I calculated the Fermi velocity and net spin moment per atom of 15 crystals of two elements with RPBE in GPAW, and the table below lists the results. The structures are not relaxed at this level. I took them from a PBEsol relaxation done beforehand.

```
crystal,structure,mean Fermi velocity (×10⁵ m/s),net moment per atom (μB)
NiAg,R-3m,3.248,0.13
CoSi,Pmmn,2.769,0.20
CrB2,P6/mmm,2.568,0.29
CoCu3,Pmmm,3.097,0.38
CeTe,rock salt,0.947,0.49
CoCu,NiAs type,3.155,0.75
CoCu,WC type,3.381,0.80
AlCo3,Cu3Au type,1.680,0.95
CoPd,WC type,3.417,1.12
Co2Ir,CdI2 type,3.222,1.14
FeCu,P4/mmm,3.521,1.27
FeNi,R-3m,3.539,1.55
Fe3Sn,Fm-3m,3.480,1.55
MnSe,NiAs type,4.050,1.97
FeCo,CsCl type,3.923,2.21
```

MnSe has the highest Fermi velocity in the table (4.050 ×10⁵ m/s), and CeTe has the lowest Fermi velocity (0.947 ×10⁵ m/s). Crystals with a larger net spin moment per atom mostly have a higher Fermi velocity as well, though not in every case. I note AlCo3 as an exception. Against NiAg, it has the larger net spin moment per atom (0.95 μB against 0.13 μB), while its Fermi velocity is lower (1.680 ×10⁵ m/s against 3.248 ×10⁵ m/s). The same kind of break shows up for CeTe and CoSi. With 0.49 μB, CeTe has a larger net spin moment per atom than CoSi with 0.20 μB, but CeTe ends up with the lower Fermi velocity, 0.947 ×10⁵ m/s versus 2.769 ×10⁵ m/s. The 4 crystals that contain iron have a mean Fermi velocity of 3.616 ×10⁵ m/s, the others one of 2.867 ×10⁵ m/s.